Using VASP 6.6.1 with PBE, density of states near the Fermi level and maximum shift of a host atom were computed for 11 point defects in crystals that contain aluminium, and these values make up the table below.

```
crystal     crystal structure                                             defect  DOS within 0.4 eV of the Fermi level (states/eV per atom)  max. shift of a host atom (Å)
AlBSbP                   Pmm2                  B-on-P antisite, cell of 32 atoms                                                       0.16                           0.33
AlCo                CsCl type                       Al vacancy, cell of 31 atoms                                                       0.43                           0.04
Al2NiCu                P4/mmm                Cu-on-Ni antisite, cell of 32 atoms                                                       0.23                           0.04
AlGaSbP                   R3m                Ga-on-Al antisite, cell of 28 atoms                                                       0.05                           0.02
Al12Mo                   Im-3                       Al vacancy, cell of 25 atoms                                                       0.43                           0.25
Al3CuPt                  P3m1                Al-on-Cu antisite, cell of 30 atoms                                                       0.25                           0.14
Al4Ni2AgRu               R-3m                       Ni vacancy, cell of 31 atoms                                                       0.32                           0.16
AlGaAsN                   R3m                       As vacancy, cell of 27 atoms                                                       0.13                           0.48
Zr2AlN               P6_3/mmc                       Zr vacancy, cell of 31 atoms                                                       0.39                           0.12
AlPd                CsCl type                   N interstitial, cell of 33 atoms                                                       0.33                           0.26
Al3Ni2                  P-3m1  Ni-on-Al antisite (6-fold site), cell of 30 atoms                                                       0.41                           0.10
```

At the top of the range stands the As vacancy in AlGaAsN, with a maximum shift of a host atom of 0.48 Å. At the bottom stands the Ga-on-Al antisite in AlGaSbP, with 0.02 Å. Plotted against each other, density of states near the Fermi level and maximum shift of a host atom would show no clear trend in this table.